Data memo: formation energy and lattice parameter b of crystals of space group Pmmm that contain tellurium

Calculations with LDA in VASP gave the formation energy and lattice parameter b shown below for 6 crystals of space group Pmmm that contain tellurium.

| crystal | formation energy (eV/atom) | b (Å) |
|---|---|---|
| Cd3SiTe | 0.169 | 5.2746 |
| Zn3GeTe | 0.194 | 4.8809 |
| Hg3SiTe | 0.116 | 5.2366 |
| Zn3TeC | 0.384 | 3.8382 |
| Zn3SiTe | 0.234 | 4.7733 |
| Mg3SiTe | -0.168 | 4.8888 |

The formation energy is highest for Zn3TeC, at 0.384 eV/atom, and lowest for Mg3SiTe, at -0.168 eV/atom. Crystals with a higher formation energy mostly have a smaller lattice parameter b. The tendency does not hold for Cd3SiTe and Mg3SiTe. Although Cd3SiTe has the higher formation energy, 0.169 eV/atom against -0.168 eV/atom, its lattice parameter b of 5.2746 Å is larger than the 4.8888 Å of Mg3SiTe. The formation energy decreases steadily down the group in the series Zn3SiTe 0.234 eV/atom, Cd3SiTe 0.169 eV/atom, Hg3SiTe 0.116 eV/atom. Mean formation energy: 0.271 eV/atom for the 3 crystals that contain zinc, 0.039 eV/atom for the rest.